### Crystals of space group P3m1 that contain arsenic, calculated volume per atom, density and formation energy

Volume per atom, density and formation energy were calculated for 11 crystals of space group P3m1 that contain arsenic with PBE in SIESTA 5.4.2 and are collected below. The mean atomic mass column comes from the formula, not from the calculations.

| crystal | volume per atom (Å³) | density (g/cm³) | mean atomic mass (u) | formation energy (eV/atom) |
|---|---|---|---|---|
| GaBSbAs | 21.6 | 5.3 | 69 | 0.21 |
| AlGa2AsP2 | 22.2 | 3.8 | 51 | -0.46 |
| Al3As2P | 23.0 | 3.2 | 44 | -0.54 |
| Al4Ga2As5P | 23.6 | 3.8 | 54 | -0.47 |
| Ga4In4As5P3 | 26.0 | 4.8 | 75 | -0.27 |
| AlGaIn2As4 | 27.0 | 4.8 | 78 | -0.31 |
| Ga4In2SbAs5 | 27.3 | 5.1 | 84 | -0.25 |
| Ga2SbAs | 27.4 | 5.1 | 84 | -0.22 |
| AlIn2As3 | 27.7 | 4.8 | 80 | -0.31 |
| Ga4In4Sb3As5 | 29.6 | 5.2 | 92 | -0.20 |
| In4Sb3As | 35.2 | 5.3 | 112 | -0.14 |

Range of formation energy: from -0.54 eV/atom for Al3As2P to 0.21 eV/atom for GaBSbAs. Crystals with a higher density mostly have a higher formation energy as well. Calculations like these say nothing about whether each crystal can actually be made. Some of them exist only on paper.